**Density and c-axis lattice thermal conductivity at 300 K of crystals that contain zinc**

The table lists the density and c-axis lattice thermal conductivity at 300 K of 9 crystals that contain zinc, calculated with PBEsol in VASP.

| crystal | density (g/cm³) | c-axis lattice thermal conductivity at 300 K (W/(m K)) |
|---|---|---|
| MgZn2O3 (P3m1) | 4.7 | 28 |
| KZnP (P-6m2) | 3.1 | 2 |
| Zn2HgTe3 (I-4m2) | 6.6 | 1 |
| MgZn2Se3 (I-4m2) | 4.6 | 9 |
| Zn2AlCuS4 (I-42m) | 3.9 | 15 |
| ZnCdSeS (P3m1) | 5.1 | 10 |
| MgZnO2 (P6_3mc) | 4.3 | 23 |
| Mg3ZnS4 (R-3m) | 3.3 | 2 |
| Zn2SiGeSb4 (I-4) | 5.4 | 14 |

No clear relation between the density and the c-axis lattice thermal conductivity at 300 K can be seen in this table. The c-axis lattice thermal conductivity at 300 K is highest for MgZn2O3 (28 W/(m K)) and lowest for Zn2HgTe3 (1 W/(m K)).